# Table of electron affinity and ionisation energy for films that contain gallium

The table lists the electron affinity and ionisation energy of 10 films that contain gallium. All values were calculated with LDA in CP2K 2026.2. The crystal structures were relaxed beforehand with a different method, PBEsol.

| crystal | crystal structure | film | electron affinity (eV) | ionisation energy (eV) |
|---|---|---|---|---|
| GaInO3(0001) | R-3 | 9.4 Å | 5.066 | 6.9 |
| Al2Ga2InP5(100) | I-4m2 | 3.9 Å | 3.991 | 5.6 |
| Ga3In2As5(11-20) | R3m | 4.1 Å | 3.780 | 5.3 |
| Ga4InSb2As3(010) | Cm | 6.3 Å | 4.796 | 4.9 |
| KGaF4(100) | I-4m2 | 11.2 Å | 4.268 | 8.9 |
| AlGaInSb2P(110) | C222_1 | 17.2 Å | 3.899 | 4.6 |
| AlGa3As3P(11-20) | R3m | 9.9 Å | 4.438 | 5.2 |
| Al4GaP5(100) | Imm2 | 7.7 Å | 4.499 | 5.8 |
| AlGaPN(11-20) | P3m1 | 5.2 Å | 4.452 | 5.6 |
| AlGa3As2P2(11-20) | R3m | 5.9 Å | 5.136 | 5.4 |

Knowing the ionisation energy does not help to predict the electron affinity in this set.